### Calculated density, band gap and mean nearest-neighbour distance: crystals of three elements

For 6 crystals of three elements, we calculated the density, band gap and mean nearest-neighbour distance with PBE+D3(BJ), using VASP 6.6.1. The results are collected in the table. Unlike the other columns, the mean atomic mass comes straight from the formula and not from the calculations. Band gaps calculated with PBE+D3(BJ) are usually smaller than measured ones.

| crystal | density (g/cm³) | band gap (eV) | mean atomic mass (u) | mean nearest-neighbour distance (Å) |
|---|---|---|---|---|
| W2SeS3 (Cm) | 8.335 | 0.880 | 90.5 | 2.4274 |
| Bi4Se5S (Pm) | 7.542 | 0.302 | 126.3 | 2.8616 |
| Sn3PbO4 (P4mm) | 7.153 | 0.223 | 78.4 | 2.2489 |
| NbMoS4 (C2/m) | 4.897 | 0.000 | 52.8 | 2.4157 |
| PtMoS4 (P-3m1) | 6.609 | 0.000 | 69.9 | 2.4156 |
| NbSnS4 (P2/m) | 4.471 | 0.000 | 56.6 | 2.4921 |

As a tendency, a crystal with a larger band gap also has a higher density.